# Calculated density, volume per atom, minimum direct gap and transverse speed of sound of crystals of four elements

Below are density, volume per atom, minimum direct gap and transverse speed of sound of 7 crystals of four elements. All values were calculated with PBE+U in the unnamed plane-wave code.

| crystal | structure | density (g/cm³) | volume per atom (Å³) | minimum direct gap (eV) | transverse speed of sound (km/s) |
|---|---|---|---|---|---|
| ScGaCu2O4 | P-3m1 | 5.2 | 12.31 | 2.070 | 3.00 |
| AlGaCu2O4 | P-3m1 | 5.5 | 10.93 | 2.694 | 3.37 |
| GaInCu2O4 | P-3m1 | 6.1 | 12.88 | 1.476 | 2.54 |
| La2ZrPbO6 | R-3 | 6.6 | 16.79 | 2.764 | 2.55 |
| La2TiPbO6 | R-3 | 6.8 | 15.46 | 2.365 | 2.49 |
| La2SnPbO6 | R-3 | 7.0 | 16.57 | 2.997 | 2.39 |
| La2HfPbO6 | R-3 | 7.6 | 16.67 | 2.781 | 2.41 |

- Of all crystals here, AlGaCu2O4 has the highest transverse speed of sound and La2SnPbO6 the lowest.
- A lower density is mostly found in crystals whose transverse speed of sound is higher.
- Compare AlGaCu2O4 and ScGaCu2O4: the transverse speed of sound is higher for AlGaCu2O4 (3.37 km/s, against 3.00 km/s), but the density is higher (5.5 g/cm³, against 5.2 g/cm³).